Computed values of formation energies for crystals of two elements

For 10 crystals of two elements, the formation energies were calculated with PBE+D4, using the unnamed code, and are given below. The column of mean atomic mass was derived from the formulas alone.

| crystal | structure | mean atomic mass (u) | formation energy (eV/atom) |
|---|---|---|---|
| SiC | rock salt | 20.0 | 0.39 |
| BeS | rock salt | 20.5 | -0.64 |
| BeCl2 | Ibam | 26.6 | -1.56 |
| LaF3 | P6_3/mmc | 49.0 | -4.19 |
| SbO2 | C2/c | 51.3 | -1.43 |
| BaO | CsCl type | 76.7 | -2.33 |
| ZrGe2 | Cmcm | 78.8 | -0.67 |
| Mo3Ge | Pm-3n | 90.1 | -0.20 |
| Sr2Sb | I4/mmm | 99.0 | -0.81 |
| Ta2Si | I4/mcm | 130.0 | -0.60 |

No crystal in the table had a formation energy above that of SiC, which was 0.39 eV/atom, or below that of LaF3, which was -4.19 eV/atom. In this set of crystals, the mean atomic mass gave no clear indication of the formation energy.